## Crystals that contain hafnium: band gaps

What follows is a table of band gaps for 14 crystals that contain hafnium, computed with HSE06 in the unnamed code. Before these calculations, the structures were relaxed with PBE+D3(BJ), which is a different method from the one used for the values here. The mean atomic mass is not a result of the calculations. It follows directly from the formula.

| crystal | structure | mean atomic mass (u) | band gap (eV) |
|---|---|---|---|
| HfPt3Te8 | C2/m | 148.71 | 0.00 |
| HfTe2 | CdI2 type | 144.56 | 0.00 |
| HfSe2 | CdI2 type | 112.14 | 0.93 |
| Hf2TeSeS2 | P3m1 | 104.61 | 0.00 |
| HfSnSe4 | P3m1 | 102.18 | 1.09 |
| HfPtSe2S2 | P2/m | 99.27 | 1.01 |
| ZrHfSe4 | P2/m | 97.60 | 0.73 |
| HfWSeS3 | P3m1 | 89.58 | 0.00 |
| Hf2SeS3 | P3m1 | 88.69 | 1.20 |
| Hf3SeS5 | P3m1 | 86.08 | 1.15 |
| HfPtS4 | P2/m | 83.64 | 1.34 |
| HfS2 | CdI2 type | 80.87 | 1.65 |
| HfSnS4 | P3m1 | 70.91 | 1.87 |
| HfO2 | CdI2 type | 70.16 | 6.10 |

- On the whole, the mean atomic mass goes down as the band gap goes up: where the band gap is larger, the mean atomic mass is mostly lower.
- An example that does not fit is HfSe2, whose band gap of 0.93 eV is larger than the 0.00 eV of HfWSeS3, while its mean atomic mass, at 112.14 u, is higher than the 89.58 u of HfWSeS3.
- Another pair that does not fit is HfSnSe4 and ZrHfSe4. Although HfSnSe4 has the larger band gap, at 1.09 eV versus 0.73 eV, its mean atomic mass is higher: 102.18 u against 97.60 u for ZrHfSe4.
- Look at HfO2 6.10 eV, HfS2 1.65 eV, HfSe2 0.93 eV, HfTe2 0.00 eV, where just one element goes down the periodic table within its group. The band gap decreases throughout.
- If you separate out the 3 crystals that contain tellurium, their mean band gap is 0.00 eV, compared with 1.55 eV for the rest.